Table of volume per atom, density of states near the Fermi level and formation energy for crystals of space group R3m

Here we collect 6 crystals of space group R3m. For each, the volume per atom, density of states near the Fermi level and formation energy were calculated with PBEsol, using VASP.

| crystal | volume per atom (Å³) | DOS within 0.2 eV of the Fermi level (states/eV per atom) | formation energy (eV/atom) |
|---|---|---|---|
| Si2GeC2 | 12.371 | 0.131 | 0.22 |
| Li3Zr2Ir3B | 13.758 | 0.585 | -0.38 |
| ZrHfWMo3 | 17.765 | 0.511 | -0.15 |
| Mn5SeS4 | 21.369 | 0.623 | -0.32 |
| In5As4N | 25.517 | 0.097 | -0.02 |
| In4BSb2P3 | 25.972 | 0.162 | 0.22 |

There is a general tendency for the formation energy to be lower in crystals whose density of states near the Fermi level is higher. Compare In4BSb2P3 with In5As4N. Although the density of states near the Fermi level of In4BSb2P3 (0.162 states/eV per atom) is higher than that of In5As4N (0.097 states/eV per atom), the formation energy of In4BSb2P3 (0.22 eV/atom) is higher than that of In5As4N (-0.02 eV/atom).